Calculated band gaps of crystals of space group I-4m2

In the following table I have gathered the band gaps of 9 crystals of space group I-4m2, which were obtained from rSCAN calculations carried out in VASP 6.6.1. All calculations were done on structures that had previously been relaxed with r2SCAN. The mean atomic mass in the table is not a result of the calculations, since it follows directly from the chemical formula.

| crystal | band gap (eV) | mean atomic mass (u) |
|---|---|---|
| LaTaSiGeO8 | 3.6 | 45.71 |
| AlGa2SbAs2 | 0.7 | 73.01 |
| Sc2GeTe4 | 0.5 | 96.13 |
| GeSb2Se4 | 0.0 | 90.29 |
| ReMoB2 | 0.0 | 75.95 |
| KAlF4 | 7.5 | 23.68 |
| Hg5Te4Se | 0.0 | 159.23 |
| PbBiSbTe4 | 0.0 | 149.76 |
| Sc2SnTe4 | 0.4 | 102.72 |

The mean atomic mass and the band gap appear to be inversely linked, since a higher mean atomic mass generally comes with a smaller band gap in this set. Not all crystals fit this pattern, as the case of Sc2SnTe4 and ReMoB2 shows: the mean atomic mass of Sc2SnTe4 is higher (102.72 u against 75.95 u), while its band gap is larger (0.4 eV against 0.0 eV).